Computed values of minimum direct gap, electron affinity and ionisation energy for films with (110) faces

Listed here are 10 films with (110) faces together with their minimum direct gap, electron affinity and ionisation energy, each value having been calculated at the HSE06+D3(BJ) level in VASP. Before the calculations, the structures were relaxed with r2SCAN.

| crystal | crystal structure | film | minimum direct gap (eV) | electron affinity (eV) | ionisation energy (eV) |
|---|---|---|---|---|---|
| Ca2AuN(110) | Cmcm | 10.3 Å | 0.408 | 2.41 | 2.67 |
| CdGeAs2(110) | I-42d | 6.3 Å | 1.065 | 4.50 | 5.54 |
| BeSnAs2(110) | I-42d | 15.8 Å | 1.344 | 4.32 | 5.28 |
| CdSnAs2(110) | I-42d | 8.7 Å | 1.361 | 4.06 | 5.32 |
| InAs(110) | zinc blende | 6.4 Å | 1.503 | 4.21 | 5.30 |
| CdO(110) | zinc blende | 5.4 Å | 1.919 | 4.43 | 6.35 |
| LiGe2N3(110) | Cmc2_1 | 14.3 Å | 3.949 | 2.62 | 6.51 |
| MgO(110) | zinc blende | 11.4 Å | 4.641 | 2.20 | 6.63 |
| RbKIBr(110) | P4/mmm | 3.5 Å | 4.942 | 1.43 | 6.37 |
| Li2ClF(110) | P4/mmm | 21.2 Å | 7.648 | 1.02 | 8.56 |

A larger minimum direct gap is usually accompanied by a smaller electron affinity in this table. Not every pair follows the trend. CdO(110), whose minimum direct gap is larger than that of Ca2AuN(110) (1.919 eV versus 0.408 eV), has an electron affinity of 4.43 eV, which is larger than the 2.41 eV found for Ca2AuN(110).